**Data set on sheets that contain lithium: electron affinity, ionisation energy, energy above the bulk and band gap**

For 8 sheets that contain lithium, the electron affinity, ionisation energy, energy above the bulk and band gap were computed with PBE+D3(BJ) using GPAW, and the results are collected in the following table.

| crystal | form | electron affinity (eV) | ionisation energy (eV) | energy above the bulk (J/m²) | band gap (eV) |
|---|---|---|---|---|---|
| LiCuBr2 | 2 layers | 3.340 | 5.5 | 0.30 | 2.12 |
| LiHf2CuSe5 | 2 layers | 4.241 | 4.6 | 0.57 | 0.34 |
| LiGaCl4 | 2 layers | 4.542 | 7.7 | 0.20 | 3.20 |
| LiBiCl4 | 2 layers | 4.576 | 7.4 | 0.18 | 2.85 |
| Li3AlGa2S6 | 3 layers | 4.617 | 6.7 | 0.36 | 2.12 |
| NaLiNb2Br12 | single layer | 5.215 | 6.7 | 0.27 | 1.48 |
| Li2ReCl6 | 2 layers | 5.317 | 6.5 | 0.22 | 1.14 |
| LiAuI4 | 2 layers | 5.346 | 6.0 | 0.32 | 0.64 |

- An inverse relation between energy above the bulk and ionisation energy is observed: a higher energy above the bulk mostly goes with a lower ionisation energy.
- This does not hold for Li3AlGa2S6 compared with LiCuBr2. With a higher energy above the bulk, 0.36 J/m² versus 0.30 J/m², Li3AlGa2S6 nonetheless has a higher ionisation energy, 6.7 eV versus 5.5 eV.
- A mean energy above the bulk of 0.20 J/m² is obtained for the 3 crystals that contain chlorine, compared with 0.36 J/m² for the others.
- The lowest energy above the bulk was calculated for LiBiCl4, 0.18 J/m², whereas LiHf2CuSe5 reaches the highest energy above the bulk in the set, 0.57 J/m².